For 11 crystals that contain nitrogen, the table gives the density and elastic constant C11. These are calculated values, obtained with PET-OMat-S in UPET.

```
crystal      structure  density (g/cm³)  C11 (GPa)
KVCuN2           P-4m2             3.88     160.05
HfRu2N3          P-3m1            11.36     542.97
Cu4Se3C4SN4        R3m             3.34      51.05
ScAl4Ga3N8        R-3m             5.27     458.72
Ti4SiN3       P6_3/mmc             4.94     368.69
InN           wurtzite             6.65     198.51
TiNbN2           P-6m2             6.68     529.13
ScAl2GaN4          I-4             3.93     236.96
Zr2Ti5C3N4         R3m             5.72     451.25
TaN          NiAs type            14.83     581.61
AlB3As2N2          R3m             4.40     144.20
```

There is a tendency for the elastic constant C11 and the density to rise together, so a higher elastic constant C11 usually comes with a higher density. Compare ScAl4Ga3N8 and InN. The elastic constant C11 is higher for ScAl4Ga3N8 (458.72 GPa against 198.51 GPa), but the density of ScAl4Ga3N8 is lower (5.27 g/cm³ against 6.65 g/cm³), contrary to the trend. The density is highest for TaN, with 14.83 g/cm³, and lowest for Cu4Se3C4SN4, with 3.34 g/cm³.